## Table of formation energies for crystals that contain tantalum

For 17 crystals that contain tantalum, the formation energies given below were calculated with PBE using Quantum ESPRESSO. The mean atomic mass is given by the composition alone and requires no calculation of the crystal.

```
crystal	structure	formation energy (eV/atom)	mean atomic mass (u)
TaW	P2/m	-0.05	182.39
TaW2Mo2	Fmm2	-0.05	148.11
Ta5W3	Im-3m	-0.06	182.03
TaNb4W8Mo	Amm2	-0.07	151.37
Ta3Al4C6	R-3m	-0.32	55.60
TaNbP2	P-6	-0.44	83.95
Ta2NbB2	P4/mbm	-0.67	95.29
Ta5NbB4	P4/m	-0.67	104.09
TiTa3C4	Pmmm	-0.76	79.85
Ta4NbVC2N4	P3m1	-0.85	78.97
Ta2NbCN2	Imm2	-0.89	82.47
Ta5NbN3	Cm	-0.93	115.52
Ta4Nb2N3	C2/m	-0.94	105.74
TaInS2O2	Cmmm	-1.36	65.31
Li2TaZnO4	P-6m2	-2.03	40.53
TaNb3O8	Pmmm	-2.52	48.97
TaPO5	P4/nmm	-2.54	41.70
```

The formation energy and the mean atomic mass tend to rise together in this table. Take Ta3Al4C6 and Ta4Nb2N3. The formation energy of Ta3Al4C6 is higher, -0.32 eV/atom against -0.94 eV/atom, but its mean atomic mass, 55.60 u, is lower than that of Ta4Nb2N3, 105.74 u. The mean formation energy is -2.11 eV/atom for the 4 crystals that contain oxygen and -0.52 eV/atom for all other crystals in the table.